### A table of Fermi velocity and density of states near the Fermi level for crystals of space group C2/m

What follows is a table of 8 crystals of space group C2/m together with their Fermi velocity and density of states near the Fermi level. The values are not measured but calculated, using PBEsol as implemented in VASP 6.6.1. All structures had first been relaxed with PBE, and the present calculations were carried out on these relaxed structures. The mean atomic mass is listed alongside the calculated values, although it follows simply from the composition given by the formula.

| crystal | mean atomic mass (u) | mean Fermi velocity (×10⁵ m/s) | DOS within 0.2 eV of the Fermi level (states/eV per atom) |
|---|---|---|---|
| CoRu | 80 | 3.1 | 1.30 |
| Co3Pd | 71 | 2.9 | 1.06 |
| Co3Cu | 60 | 2.7 | 1.05 |
| GaInAs2 | 84 | 7.1 | 0.61 |
| GaInP2 | 62 | 6.6 | 0.57 |
| Ti2SiGe | 49 | 3.2 | 0.57 |
| AlRh | 65 | 5.1 | 0.51 |
| GaInSb2 | 107 | 9.5 | 0.42 |

Comparing the density of states near the Fermi level with the Fermi velocity, one finds that a higher density of states near the Fermi level goes with a lower Fermi velocity in most of the table. The tendency does not hold everywhere. Compared with Co3Cu, CoRu has the higher density of states near the Fermi level (1.30 states/eV per atom against 1.05 states/eV per atom) but a Fermi velocity that is higher, 3.1 ×10⁵ m/s against 2.7 ×10⁵ m/s. Another departure occurs between GaInAs2 and AlRh. Here GaInAs2 combines the higher density of states near the Fermi level, 0.61 states/eV per atom as against 0.51 states/eV per atom, with a Fermi velocity of 7.1 ×10⁵ m/s that is higher than that of AlRh (5.1 ×10⁵ m/s). Where a single element is replaced by the next one down its group, the Fermi velocity rises each time, as the series GaInP2 6.6 ×10⁵ m/s, GaInAs2 7.1 ×10⁵ m/s, GaInSb2 9.5 ×10⁵ m/s shows. Averaged over the 3 crystals that contain indium, the Fermi velocity comes to 7.7 ×10⁵ m/s, compared with 3.4 ×10⁵ m/s for the remainder. The Fermi velocities range from 2.7 ×10⁵ m/s for Co3Cu up to 9.5 ×10⁵ m/s for GaInSb2.